### A table of mean nearest-neighbour distance and surface energy for films with (11-20) faces

Here we look at 9 films with (11-20) faces. Their mean nearest-neighbour distance and surface energy were calculated with PET-OMAD-S, using UPET, and are given in the table.

| crystal | crystal structure | film | mean nearest-neighbour distance (Å) | surface energy (J/m²) |
|---|---|---|---|---|
| Al3GaO6(11-20) | R-3 | 9.7 Å | 1.824 | 1.7 |
| MoC(11-20) | WC type | 4.4 Å | 2.058 | 3.6 |
| TaNbC2(11-20) | R-3m | 4.7 Å | 2.159 | 3.5 |
| GeSn3C2(11-20) | P3m1 | 3.8 Å | 2.162 | 0.8 |
| AlCu(11-20) | WC type | 13.8 Å | 2.494 | 1.2 |
| CuIr(11-20) | R-3m | 8.0 Å | 2.537 | 2.6 |
| ZnTe(11-20) | wurtzite | 8.7 Å | 2.581 | 0.3 |
| CsLuS2(11-20) | P6_3/mmc | 5.9 Å | 2.768 | 0.6 |
| Li5Mg(11-20) | P-6m2 | 9.2 Å | 2.980 | 0.5 |

Most of the time, the crystals whose surface energy is higher are the ones whose mean nearest-neighbour distance is smaller. This does not hold for TaNbC2(11-20) and Al3GaO6(11-20), though: the surface energy of TaNbC2(11-20) is higher (3.5 J/m² compared with 1.7 J/m²), yet its mean nearest-neighbour distance is larger than that of Al3GaO6(11-20) (2.159 Å compared with 1.824 Å). Of all the crystals in the table, Li5Mg(11-20) has the largest mean nearest-neighbour distance (2.980 Å) and Al3GaO6(11-20) the smallest (1.824 Å).